**Density of states near the Fermi level and mean nearest-neighbour distance for a set of films with (0001) faces**

Below are 8 films with (0001) faces with their density of states near the Fermi level and mean nearest-neighbour distance. The values come from calculations with PBEsol, run in the unnamed code.

| crystal | crystal structure | film | DOS within 0.2 eV of the Fermi level (states/eV per atom) | mean nearest-neighbour distance (Å) |
|---|---|---|---|---|
| Ti2O3(0001) | R-3c | 4.6 Å | 0.615 | 1.865 |
| CuRh(0001) | – | 8 Å, Rh at the surface | 0.994 | 2.523 |
| BaMo3Te3(0001) | – | 11 Å, Ba at the surface | 0.587 | 2.791 |
| Pd2Rh(0001) | CdI2 type | 13.5 Å | 2.007 | 2.690 |
| Fe3Sn(0001) | – | 8 Å, Sn at the surface | 0.747 | 2.498 |
| Cu2AgAu2(0001) | – | 12 Å, Cu at the surface | 0.313 | 2.670 |
| W4Mo(0001) | R-3m | 13.6 Å | 0.564 | 2.627 |
| Lu(0001) | hcp | 10.7 Å | 2.175 | 3.302 |

The density of states near the Fermi level is highest for Lu(0001) (2.175 states/eV per atom) and lowest for Cu2AgAu2(0001) (0.313 states/eV per atom). Knowing the density of states near the Fermi level does not help to predict the mean nearest-neighbour distance in this set.